The table lists maximum atomic spin moment and density of states near the Fermi level for 6 crystals that contain oxygen, calculated with rev-vdW-DF2 in VASP. The input structures are PBE relaxed structures.

| crystal | structure | max. spin moment of an atom (μB) | DOS within 0.2 eV of the Fermi level (states/eV per atom) |
|---|---|---|---|
| NbMoO5 | Amm2 | 0.42 | 0.305 |
| Sr2TiRuO6 | I4/m | 1.37 | 0.276 |
| SrRuO3 | I4/mcm | 1.23 | 0.513 |
| HfV2O6 | C222 | 0.93 | 0.257 |
| VO2 | P4_2/mnm | 1.04 | 0.530 |
| VO2 | rutile | 1.03 | 0.533 |

The largest maximum atomic spin moment belongs to Sr2TiRuO6 (1.37 μB), the smallest maximum atomic spin moment to NbMoO5 (0.42 μB). In this set, maximum atomic spin moment does not follow density of states near the Fermi level in any clear way.